Listed below are 16 point defects in crystals that contain mercury with their distance to the site's neighbours and change in volume per atom. The values were calculated in UPET at the PET-OMAD-S level.

| crystal | crystal structure | defect | mean distance to neighbours (Å) | change in volume (%) |
|---|---|---|---|---|
| HgPt2Se3 | P-3m1 | Li-doped, cell of 36 atoms | 2.530 | −0.3 |
| MgHg4Te5 | I-4m2 | Al-doped, cell of 30 atoms | 2.648 | −0.7 |
| Zn3HgSe2S2 | Cm | 16.7% Al | 2.350 | 1.5 |
| ZnCdHg2Te4 | I-4 | Bi-doped, cell of 32 atoms | 3.019 | 2.1 |
| Cd3HgSe2S2 | Pmm2 | P-doped, cell of 32 atoms | 2.452 | −0.1 |
| HgCdTe2 | P-4m2 | 12.5% Al | 2.657 | −0.6 |
| Ba2CuHgO4 | P4/mmm | Cs-doped, cell of 32 atoms | 3.008 | 0.3 |
| InHgPt | P4_2/mmc | 25% Au | 2.828 | 1.7 |
| CaHgSO | P6_3mc | In-doped, +1.6% biaxial strain in the (0001) plane, cell of 32 atoms | 2.185 | 0.1 |
| Cu3HgC | R-3m | In-doped, cell of 35 atoms | 2.802 | 0.4 |
| LiMgHgPd | F-43m | Au-doped, cell of 32 atoms | 2.750 | −0.6 |
| KHg2 | Imma | Na-doped, cell of 24 atoms | 3.701 | −2.0 |
| Cd4HgTe5 | I-4 | Ga-doped, cell of 30 atoms | 2.662 | −0.7 |
| Cu2HgGeS4 | Pmn2_1 | Cl-doped, cell of 32 atoms | 2.727 | 1.6 |
| ZnHg3Te4 | P-43m | 16.7% Al | 2.691 | −0.8 |
| Cu2HgSnS4 | I-42m | Cd-doped, cell of 32 atoms | 2.526 | −0.1 |

The distance to the site's neighbours ranged from 2.185 Å for In-doped CaHgSO to 3.701 Å for Na-doped KHg2. In this set of crystals, the distance to the site's neighbours gave no clear indication of the change in volume per atom. The distance to the site's neighbours of Au-doped LiMgHgPd, 2.750 Å, was close to that of Cl-doped Cu2HgGeS4, 2.727 Å. Their changes in volume per atom differed clearly, however: −0.6 % against 1.6 %. Of the crystals in the table, 5 contain sulfur. Their distance to the site's neighbours averaged 2.448 Å, whereas the others averaged 2.845 Å.